# Table of density, formation energy and volume per atom for crystals of space group I422

This table reports the density, formation energy and volume per atom of 12 crystals of space group I422, calculated with r2SCAN using the unnamed plane-wave code. The mean atomic mass is not a calculated result but follows directly from the chemical formula.

```
crystal     density (g/cm³)  formation energy (eV/atom)  mean atomic mass (u)  volume per atom (Å³)
SrMgO4                4.206                       -1.61                    29                  11.6
SrCaO4                4.212                       -1.97                    32                  12.6
Al4CuRu               4.976                       -0.33                    45                  15.2
BaSrO4                5.305                       -1.88                    48                  15.1
Al4CuIr               6.709                       -0.44                    61                  15.0
Al4CuPt               6.653                       -0.46                    61                  15.2
CsKSn4Cl10            3.453                       -1.46                    63                  30.1
Ga4CuIr               9.621                       -0.22                    89                  15.4
In4NiAg               8.530                       -0.04                   104                  20.3
In4CuAg               8.335                       -0.01                   105                  20.9
InTl3S4               6.717                       -0.29                   107                  26.5
CuPt4Ir              18.814                        0.25                   173                  15.2
```

Across the table, the density ranges from 3.453 g/cm³ for CsKSn4Cl10 to 18.814 g/cm³ for CuPt4Ir. There is a general tendency for the density to be higher where the formation energy is higher.

This does not hold for Al4CuRu compared with Al4CuPt. With a higher formation energy, -0.33 eV/atom versus -0.46 eV/atom, Al4CuRu nonetheless has a lower density, 4.976 g/cm³ versus 6.653 g/cm³. Another exception concerns CsKSn4Cl10 and SrCaO4: CsKSn4Cl10 has the higher formation energy of the two (-1.46 eV/atom versus -1.97 eV/atom), yet its density (3.453 g/cm³) is lower than that of SrCaO4 (4.212 g/cm³). On average, crystals that contain iridium (3 of them) show a density of 11.715 g/cm³, and the others one of 5.821 g/cm³.